For 8 crystals that contain arsenic, we calculated bulk modulus, elastic constant C44 and estimated Vickers hardness with LDA in CP2K. The results are in the table.

```
crystal           bulk modulus (GPa)  C44 (GPa)  estimated Vickers hardness (GPa)
AlInSbAs (P3m1)                 57.6       23.1                                 4
AlInAsP (P3m1)                  71.5       29.3                                 5
Al2SbAs (R3m)                   63.3       32.2                                 5
Al3SbAs2 (P3m1)                 66.6       33.7                                 6
In4As3P (P-43m)                 62.1       38.4                                 4
Al7AsP6 (R3m)                   86.5       42.6                                 7
Ga4AsP3 (I-42m)                 85.7       68.0                                 8
AlB2AsP2 (I-4m2)               126.2      106.8                                14
```

A higher estimated Vickers hardness tends to go with a higher bulk modulus. Al3SbAs2 and AlInAsP break the trend. With 6 GPa, the estimated Vickers hardness of Al3SbAs2 is higher than the 5 GPa of AlInAsP. The bulk modulus of Al3SbAs2 is lower, though: 66.6 GPa against 71.5 GPa. Crystals that contain indium (3 of them) average 4 GPa in estimated Vickers hardness, the rest 8 GPa. Some of these crystals exist only on paper. The calculations do not show whether they can all be made.